Below are outward shift of the neighbours and maximum gap near the Fermi level of 7 tin vacancies. All values were calculated in the unnamed code with PBE+D3(BJ).

| crystal | crystal structure | defect | mean outward shift of neighbours (Å) | max. gap near the Fermi level (eV) |
|---|---|---|---|---|
| SnPbO3 | Cmcm | Sn vacancy, cell of 29 atoms | 0.279 | 1.558 |
| Sn2SeS3 | Cm | Sn vacancy (next to 5 S and 1 Se), +0.75% biaxial strain in the (100) plane, cell of 35 atoms | 0.218 | 0.607 |
| MgSn5O6 | Cm | Sn vacancy (site 5 of 5), cell of 35 atoms | 0.192 | 0.858 |
| ZnSn3O4 | P-1 | Sn vacancy (site 3 of 3), cell of 31 atoms | 0.169 | 1.092 |
| HfSnSe2S2 | P3m1 | Sn vacancy, cell of 23 atoms | 0.121 | 0.597 |
| SnS2 | P6_3mc | Sn vacancy, cell of 23 atoms | -0.014 | 0.843 |
| PtSnS4 | P2/m | Sn vacancy, cell of 23 atoms | -0.058 | 0.220 |

Of all entries, the Sn vacancy in SnPbO3 has the largest outward shift of the neighbours and the Sn vacancy in PtSnS4 the smallest outward shift of the neighbours, at 0.279 Å and -0.058 Å. Where the outward shift of the neighbours is larger, the maximum gap near the Fermi level is mostly larger as well. The Sn vacancy in Sn2SeS3 is an exception: its outward shift of the neighbours is larger than that of the Sn vacancy in ZnSn3O4 (0.218 Å against 0.169 Å), yet its maximum gap near the Fermi level is smaller (0.607 eV against 1.092 eV). The 4 crystals that contain sulfur have a mean outward shift of the neighbours of 0.067 Å, the others one of 0.213 Å.